## Calculated volume per atom, density and density of states near the Fermi level for crystals that contain gold

Below, the table shows the volume per atom, density and density of states near the Fermi level of 19 crystals that contain gold, as we calculate them with LDA in Quantum ESPRESSO. Unlike the other columns, the mean atomic mass is not a calculated result but follows from the formula.

```
crystal      structure  mean atomic mass (u)  volume per atom (Å³)  density (g/cm³)  DOS within 0.2 eV of the Fermi level (states/eV per atom)
LiCdAu2Pt4        Pmmm                161.70                15.193           17.674                                                        0.5
In2AgAuPt4      P4/mmm                164.35                15.954           17.107                                                        0.2
NbAu2           I4/mmm                162.28                16.672           16.163                                                        0.7
NiAu         CsCl type                127.83                13.227           16.048                                                        1.2
AuHg         NiAs type                198.78                21.340           15.467                                                        0.2
ZrAu2           I4/mmm                161.72                17.806           15.082                                                        0.5
InAuPd2        Heusler                131.16                15.847           13.743                                                        0.4
YAu2            I4/mmm                160.95                19.577           13.652                                                        0.4
ZrInAu2        Heusler                150.00                18.428           13.516                                                        0.3
Cu3Au       Cu3Au type                 96.90                12.311           13.070                                                        0.3
LiAu         CsCl type                101.95                13.615           12.435                                                        0.2
Cu4Au             R-3m                 90.23                12.342           12.140                                                        0.3
ScAlAu2        Heusler                116.47                16.722           11.566                                                        0.4
LaAu         CsCl type                167.94                24.891           11.204                                                        0.9
GaAuO2        P6_3/mmc                 74.67                11.617           10.674                                                        0.1
Au2BrCl           R-3m                127.32                20.234           10.449                                                        0.4
Li2AuPd        Heusler                 79.32                12.646           10.415                                                        0.2
SrAu2Si2        I4/mmm                107.55                18.875            9.461                                                        0.3
Li2AuAs        Heusler                 71.44                13.958            8.499                                                        0.3
```

As a rule, the table shows a higher mean atomic mass for crystals whose volume per atom is larger. Au2BrCl does not follow this trend. Its volume per atom is larger than that of In2AgAuPt4 (20.234 Å³ against 15.954 Å³), but its mean atomic mass is lower (127.32 u against 164.35 u).

The volume per atom ranges from 11.617 Å³ for GaAuO2 up to 24.891 Å³ for LaAu. The mean volume per atom is 13.853 Å³ for the 4 crystals that contain lithium, compared with 17.056 Å³ for the rest of the table. With LDA, calculated volumes usually fall slightly below measured ones, so the densities come out slightly high.